## Calculated density and elastic constant C13 for crystals of space group R-3

The density and elastic constant C13 of 8 crystals of space group R-3 were computed in LAMMPS at the EAM level and are listed here.

| crystal | density (g/cm³) | C13 (GPa) |
|---|---|---|
| W6Mo | 17.9 | 200 |
| WMo6 | 11.5 | 197 |
| TaW6 | 18.9 | 192 |
| Ta3Ni4 | 13.9 | 140 |
| ZrTiTa12 | 15.0 | 124 |
| Ag6Au | 11.8 | 71 |
| Al6Ag | 3.8 | 69 |
| TaAl10Cu | 4.3 | 54 |

The elastic constant C13 ranges from 54 GPa for TaAl10Cu to 200 GPa for W6Mo. The density and the elastic constant C13 mostly rise together across the table. ZrTiTa12 and WMo6 run against this tendency: ZrTiTa12 has the higher density (15.0 g/cm³ against 11.5 g/cm³), yet its elastic constant C13 is lower, 124 GPa against 197 GPa. For the rest of the table the mean elastic constant C13 is 92 GPa, compared with 196 GPa for the 3 crystals that contain tungsten.